Calculated Poisson's ratio, Young's modulus, mean nearest-neighbour distance and transverse speed of sound for crystals of two elements

The table lists Poisson's ratio, Young's modulus, mean nearest-neighbour distance and transverse speed of sound for 11 crystals of two elements, all calculated at the PBEsol level with Quantum ESPRESSO.

| crystal | structure | Poisson's ratio | Young's modulus (GPa) | mean nearest-neighbour distance (Å) | transverse speed of sound (km/s) |
|---|---|---|---|---|---|
| ZrB2 | P6/mmm | 0.1330 | 551.4 | 2.057 | 6.27 |
| MoSi2 | P6_222 | 0.2096 | 387.2 | 2.550 | 5.01 |
| YN | rock salt | 0.1993 | 309.3 | 2.428 | 4.65 |
| AgMo3 | Cu3Au type | 0.3243 | 258.9 | 2.790 | 3.02 |
| FeSe2 | Pnnm | 0.2018 | 249.3 | 2.327 | 3.73 |
| VPd2 | Immm | 0.3200 | 242.9 | 2.663 | 2.96 |
| PtAs2 | Pa-3 | 0.2550 | 231.1 | 2.448 | 2.94 |
| Ta7W | Im-3m | 0.3538 | 193.2 | 2.823 | 2.03 |
| Ge3Sn | P-4m2 | 0.2452 | 89.9 | 2.524 | 2.57 |
| CaCl2 | Pbcn | 0.3437 | 28.6 | 2.712 | 2.16 |
| AuI | zinc blende | 0.4312 | 19.2 | 2.758 | 0.90 |

Broadly, where the Poisson's ratio is higher, the mean nearest-neighbour distance is larger too. PtAs2 and MoSi2 go against this: PtAs2 has the higher Poisson's ratio (0.2550 against 0.2096), yet its mean nearest-neighbour distance is smaller, 2.448 Å against 2.550 Å. At 2.823 Å, the mean nearest-neighbour distance of Ta7W is the largest in the set, while ZrB2 sits at the bottom with 2.057 Å.